# Point defects in crystals that contain zinc: calculated defect formation energy and gap between filled and empty levels

I ran PBE calculations in VASP for 15 point defects in crystals that contain zinc and collected their defect formation energy and gap between filled and empty levels in the table below.

| crystal | crystal structure | defect | defect formation energy (eV) | gap between filled and empty levels (eV) |
|---|---|---|---|---|
| ZnSnN2 | R3m | Zn-on-Sn antisite, cell of 28 atoms | 0.9 | 0.00 |
| ZnSe | zinc blende | O interstitial, cell of 33 atoms | 0.2 | 1.11 |
| MgZnSe2 | R-3m | Mg-on-Zn antisite, cell of 28 atoms | -1.7 | 0.50 |
| Cu2ZnSnSe4 | I-42m | O interstitial, cell of 33 atoms | -0.1 | 0.00 |
| CaZnPI | R3m | Ca-on-Zn antisite, cell of 28 atoms | -2.3 | 1.50 |
| MgZnTeSe | P3m1 | Te vacancy, cell of 35 atoms | 2.5 | 0.45 |
| MgZn2O3 | Cmc2_1 | O vacancy (next to 3 Mg and 1 Zn), cell of 23 atoms | 5.3 | 1.09 |
| Mg2ZnCd4HgTe8 | Imm2 | Zn-on-Mg antisite (site 1 of 2), cell of 32 atoms | 0.9 | 0.57 |
| MgZnO2 | R3m | O interstitial, cell of 29 atoms | 1.4 | 1.79 |
| ZnSiH6 | Imma | Si vacancy, cell of 31 atoms | -0.2 | 1.45 |
| MgZnF4 | Cmmm | F vacancy (next to 2 Mg and 1 Zn), −2% biaxial strain in the (001) plane, cell of 23 atoms | 5.8 | 0.17 |
| ZnAlInO4 | R3m | Zn vacancy, cell of 48 atoms | 5.8 | 0.00 |
| MgZnAl4O8 | Cm | O vacancy (site 1 of 8), cell of 27 atoms | 6.3 | 1.85 |
| ZnCdGe2O6 | R3 | Cd vacancy, cell of 39 atoms | 5.1 | 0.00 |
| ZnGeP2 | I-42d | Ge-on-P antisite, cell of 32 atoms | 1.2 | 0.00 |

There is no consistent pattern linking defect formation energy to gap between filled and empty levels among these entries. For the defects, which are neutral, the energies assume exchange of atoms with the pure elements.